This data set contains 7 crystals that contain silicon. For each, VASP 6.6.1 with mBJ provides the calculated minimum direct gap and effective hole mass. The crystal structures come from an earlier relaxation with PBEsol.

| crystal | minimum direct gap (eV) | hole mass (mₑ) |
|---|---|---|
| ZnSiAs2 (I-42d) | 1.771 | 0.2 |
| Si9Sn (Imm2) | 0.832 | 0.3 |
| MnSiN2 (Pna2_1) | 2.755 | 1.5 |
| ZnSi2GeO6 (R3) | 5.399 | 1.8 |
| HfSiO4 (Cmmm) | 3.595 | 2.0 |
| SiGeSn2O8 (Pmmm) | 2.894 | 2.1 |
| Si2N2O (Cmc2_1) | 6.778 | 2.8 |

The table's largest minimum direct gap belongs to Si2N2O (6.778 eV), its smallest to Si9Sn (0.832 eV). As a rule, though not without exceptions, the minimum direct gap is larger where the effective hole mass is larger. SiGeSn2O8 and ZnSi2GeO6 run against this tendency: SiGeSn2O8 has the larger effective hole mass (2.1 mₑ against 1.8 mₑ), yet its minimum direct gap is smaller (2.894 eV against 5.399 eV). The 4 crystals that contain oxygen have a mean minimum direct gap of 4.667 eV. The others average 1.786 eV.